We calculated the mean nearest-neighbour distance and surface energy of 12 films that contain aluminium with PBE in the unnamed code. The results are collected in the table below.

```
crystal          crystal structure    film  mean nearest-neighbour distance (Å)  surface energy (J/m²)
Al4NiCu2(11-20)                R3m   4.1 Å                                2.537                  1.243
AlCu3(110)                   Fm-3m   6.2 Å                                2.509                  1.357
AlInP2(11-20)                  R3m   8.1 Å                                2.405                  0.670
Al3As2P(11-20)                P3m1   4.0 Å                                2.363                  0.600
AlCo(001)                    P2_13   4.6 Å                                2.361                  1.943
ScAlGaN3(010)                 C2/c  13.9 Å                                2.058                  1.719
Ga3AlN4(010)                  C2/m   7.5 Å                                2.018                  2.004
Mn2AlB2(100)                  Cmmm   8.7 Å                                2.009                  3.123
AlB2P3(110)                 Cmc2_1   5.2 Å                                1.993                  1.127
AlGaPN(11-20)                  R3m   8.7 Å                                1.954                  0.280
AlInO3(11-20)                  R3c  10.4 Å                                1.922                  1.191
TiAlO3(11-20)                  R-3   7.4 Å                                1.859                  1.350
```

The largest mean nearest-neighbour distance in the table belongs to Al4NiCu2(11-20) (2.537 Å), and the smallest to TiAlO3(11-20) (1.859 Å). In this table, the surface energy and the mean nearest-neighbour distance show no clear relation.